Using VASP with r2SCAN+D3(BJ), we calculated the mean nearest-neighbour distance, density and minimum direct gap of 18 crystals of two elements. Here are the numbers.

| crystal | mean nearest-neighbour distance (Å) | density (g/cm³) | minimum direct gap (eV) |
|---|---|---|---|
| K2Te (antifluorite) | 3.5122 | 2.562 | 2.71 |
| Mg2Sn (antifluorite) | 2.9039 | 3.685 | 2.11 |
| ZnTe (R-3m) | 2.6408 | 5.763 | 1.22 |
| SnS2 (Fd-3m) | 2.5681 | 4.380 | 1.59 |
| PbBr4 (P-43m) | 2.5566 | 4.842 | 0.79 |
| InP (wurtzite) | 2.5432 | 4.769 | 1.19 |
| HfS2 (CdI2 type) | 2.5341 | 6.054 | 2.24 |
| AlSe (P6_3mc) | 2.4415 | 3.537 | 2.71 |
| ZnSe (zinc blende) | 2.4398 | 5.360 | 1.94 |
| GeS2 (CdI2 type) | 2.4008 | 3.858 | 1.53 |
| CuCl (wurtzite) | 2.2808 | 4.360 | 1.04 |
| SiP (P-3m1) | 2.2558 | 2.402 | 2.15 |
| Ag2O (Pn-3m) | 2.0474 | 7.280 | 0.26 |
| NiO2 (CdI2 type) | 1.8610 | 5.170 | 1.40 |
| Al2O3 (R-3c) | 1.8500 | 4.028 | 7.29 |
| SF6 (Im-3m) | 1.5768 | 2.636 | 7.04 |
| BN (zinc blende) | 1.5610 | 3.519 | 9.57 |
| H2S (P4_2nm) | 1.3507 | 1.324 | 5.15 |

There is a tendency for a higher density to come with a smaller minimum direct gap, with some exceptions. One exception is HfS2 compared with CuCl: HfS2 has the higher density of the two (6.054 g/cm³ against 4.360 g/cm³), yet its minimum direct gap is larger (2.24 eV against 1.04 eV). Likewise, Al2O3 has a higher density than SiP (4.028 g/cm³ vs. 2.402 g/cm³) but a minimum direct gap that is larger (7.29 eV vs. 2.15 eV). With densities of 3.537 g/cm³ and 3.519 g/cm³, AlSe and BN are almost level, but the minimum direct gap separates them clearly: 2.71 eV against 9.57 eV.